The table covers 13 crystals of space group P3m1 that contain sulfur. Their band gaps were not measured but calculated, using PBEsol as implemented in FLEUR. The crystal structures had been relaxed with r2SCAN before these calculations. No calculation was needed for the mean atomic mass, which followed from the formula.

| crystal | mean atomic mass (u) | band gap (eV) |
|---|---|---|
| MgZn2CdS4 | 49.46 | 1.56 |
| Cd5HgS6 | 79.58 | 0.56 |
| Zn4Se3S | 66.31 | 1.28 |
| CdPbSeS | 107.66 | 0.46 |
| ZnHgTeS | 106.41 | 0.00 |
| LiSbS2 | 48.21 | 0.63 |
| Cd3TeS2 | 88.16 | 0.00 |
| LiScS2 | 29.00 | 1.79 |
| CdHgTeS | 118.16 | 0.00 |
| Zn2BeSe2S | 54.96 | 1.83 |
| Hg4Se3S | 133.92 | 0.00 |
| Cd4Se3S | 89.83 | 0.53 |
| Zn2Cd2TeS3 | 72.42 | 0.00 |

In most pairs of crystals, the one with the higher mean atomic mass had the smaller band gap. Not every pair followed it. CdPbSeS had a higher mean atomic mass than Cd3TeS2 (107.66 u against 88.16 u), but a band gap of 0.46 eV, which was larger than the 0.00 eV of Cd3TeS2. For the series Zn4Se3S 1.28 eV, Cd4Se3S 0.53 eV, Hg4Se3S 0.00 eV, where one element was replaced by the next heavier one in its group each time, the band gap fell throughout. Of the crystals in the table, 4 contain tellurium. Their mean band gap was 0.00 eV, against 0.96 eV for the others.